Comparing density of states near the Fermi level and work function in films that contain carbon

Each row is one of 8 films that contain carbon, with its density of states near the Fermi level and work function as calculated with PBE in SIESTA 5.4.2. Just so it's clear where the structures come from, they had been relaxed with LDA beforehand, not with the method used for these values.

| crystal | crystal structure | film | DOS within 0.2 eV of the Fermi level (states/eV per atom) | work function (eV) |
|---|---|---|---|---|
| NbSiC2(10-10) | P6_3mc | 13.7 Å | 0.39 | 3.392 |
| TiTa3C3(11-20) | R3m | 4.6 Å | 0.67 | 3.554 |
| HfC(001) | rock salt | 9.2 Å | 0.15 | 3.684 |
| Ti5WC6(100) | C2/m | 19.2 Å | 0.25 | 3.913 |
| RbC8(10-10) | P6/mmm | 4.3 Å | 0.20 | 4.253 |
| TaGeC2(10-10) | P6_3mc | 14.1 Å | 0.23 | 4.498 |
| Ge3C(11-20) | R3m | 5.4 Å | 0.43 | 4.538 |
| Si2Ge5C(11-20) | P3m1 | 5.6 Å | 0.29 | 4.593 |

Knowing the work function of one of these crystals wouldn't let us guess its density of states near the Fermi level with any confidence. Of all the crystals here, TiTa3C3(11-20) gives the highest density of states near the Fermi level, 0.67 states/eV per atom, and HfC(001) the lowest density of states near the Fermi level, 0.15 states/eV per atom.